MACE-MPA-0 calculations in MACE 0.3.16 give the mean nearest-neighbour distance and minimum optical phonon frequency of the 9 crystals that contain tin listed here.

<table>
<tr><th>crystal</th><th>mean nearest-neighbour distance (Å)</th><th>min. optical phonon at Γ (cm⁻¹)</th></tr>
<tr><td>RuSnPb2O6 (I4/m)</td><td>2.147</td><td>−101.7</td></tr>
<tr><td>SnPb4Te2Se3 (R3m)</td><td>3.143</td><td>12.7</td></tr>
<tr><td>In3Sn (Pmmn)</td><td>3.321</td><td>18.9</td></tr>
<tr><td>Cd2CuSnO4 (Pmm2)</td><td>2.089</td><td>42.9</td></tr>
<tr><td>ZnCdSnO4 (Pmma)</td><td>2.059</td><td>50.2</td></tr>
<tr><td>CdSnP2 (R3m)</td><td>2.525</td><td>52.1</td></tr>
<tr><td>Li2ZnSnS4 (Pmn2_1)</td><td>2.390</td><td>57.4</td></tr>
<tr><td>YSn3 (Cu3Au type)</td><td>3.340</td><td>62.8</td></tr>
<tr><td>HfGeSn2O8 (Cmm2)</td><td>1.990</td><td>106.7</td></tr>
</table>

Sorting by mean nearest-neighbour distance leaves the minimum optical phonon frequency without any clear pattern. At 3.340 Å, the mean nearest-neighbour distance of YSn3 is the largest in the table. At 1.990 Å, that of HfGeSn2O8 is the smallest. Where the table shows a negative frequency, read it as an imaginary frequency: the structure is not stable in this form. Whether each of these crystals can actually be made is not shown by such calculations, and some are known only on paper.